# Films with (001) faces compared by surface energy and mean nearest-neighbour distance

For 11 films with (001) faces, the surface energy and mean nearest-neighbour distance below were calculated with MACE-MPA-0 in MACE.

```
crystal       crystal structure    film  surface energy (J/m²)  mean nearest-neighbour distance (Å)
LuBi(001)             rock salt   9.3 Å                   0.46                                3.048
TiCu4S4(001)              I-42m  10.5 Å                   0.29                                2.303
CoGe(001)                 P2_13   4.6 Å                   1.24                                2.353
Co(001)                     fcc  15.6 Å                   2.61                                2.455
RuO2(001)                rutile   7.8 Å                   1.71                                1.917
ScSb(001)             rock salt  11.8 Å                   0.53                                2.909
NaLaO2(001)            I4_1/amd  14.2 Å                   0.51                                2.410
CoIrSi2(001)               P2_1   4.6 Å                   1.56                                2.369
TiSi2(001)                 Fddd   6.4 Å                   1.75                                2.547
AlCo(001)                 P2_13   9.1 Å                   2.03                                2.382
Al4Cu(001)                 I4/m   7.9 Å                   0.86                                2.648
```

Across this table, mean nearest-neighbour distance and surface energy vary without a clear connection. LuBi(001) has the largest mean nearest-neighbour distance in the table, 3.048 Å. RuO2(001) has the smallest mean nearest-neighbour distance, 1.917 Å. Compare Co(001) (mean nearest-neighbour distance 2.455 Å, surface energy 2.61 J/m²) with NaLaO2(001) (mean nearest-neighbour distance 2.410 Å, surface energy 0.51 J/m²): close in mean nearest-neighbour distance, clearly apart in surface energy.